## Mean nearest-neighbour distance and maximum atomic spin moment for a set of films that contain iron

The table below lists the mean nearest-neighbour distance and maximum atomic spin moment of 10 films that contain iron, as calculated with PBEsol in GPAW.

```
crystal         crystal structure    film  mean nearest-neighbour distance (Å)  max. spin moment of an atom (μB)
Fe3Ni(010)                   Cmmm   3.9 Å                                 2.39                               2.7
Fe2O3(0001)                  R-3c   6.6 Å                                 1.85                               3.3
LaFeGe3(100)                 I4mm   4.3 Å                                 2.55                               2.1
Fe3Co(100)                   Pmma   5.9 Å                                 2.41                               2.7
AlFe(110)               CsCl type   6.0 Å                                 2.46                               1.8
FeCo(010)                  P2_1/m  11.8 Å                                 2.38                               2.7
FeCoB(110)                   Fmmm   5.3 Å                                 2.04                               2.7
RbZrFeAs2(100)              I-4m2   8.4 Å                                 2.66                               2.3
AlFeF5(100)                  Immm   5.4 Å                                 1.82                               3.6
FeNi(11-20)               WC type   8.6 Å                                 2.43                               2.9
```

Among these crystals, AlFeF5(100) has the largest maximum atomic spin moment and AlFe(110) the smallest. On the whole, crystals with a larger maximum atomic spin moment have a smaller mean nearest-neighbour distance. One exception is FeNi(11-20). Its maximum atomic spin moment of 2.9 μB exceeds the 2.7 μB of FeCo(010), while its mean nearest-neighbour distance, at 2.43 Å, is larger than that of FeCo(010), at 2.38 Å.